We report here the elastic constant C12, volume per atom, band gap and elastic constant C11 of 6 crystals that contain sodium, as calculated at the r2SCAN level in GPAW.

| crystal | structure | C12 (GPa) | volume per atom (Å³) | band gap (eV) | C11 (GPa) |
|---|---|---|---|---|---|
| NaI | rock salt | 7.8 | 33.8 | 4.4 | 35.8 |
| CsNa2P | Heusler | 10.9 | 27.2 | 1.4 | 49.6 |
| NaPt2 | cubic Laves | 95.9 | 17.7 | 0.0 | 202.5 |
| NaCuAs | P6_3/mmc | 69.9 | 20.3 | 0.0 | 124.9 |
| NaTiAs | P4/nmm | 28.3 | 21.0 | 0.0 | 89.7 |
| NaAu3Se2 | P-3m1 | 26.6 | 27.1 | 1.1 | 27.1 |

Crystals with a larger band gap generally have a lower elastic constant C12.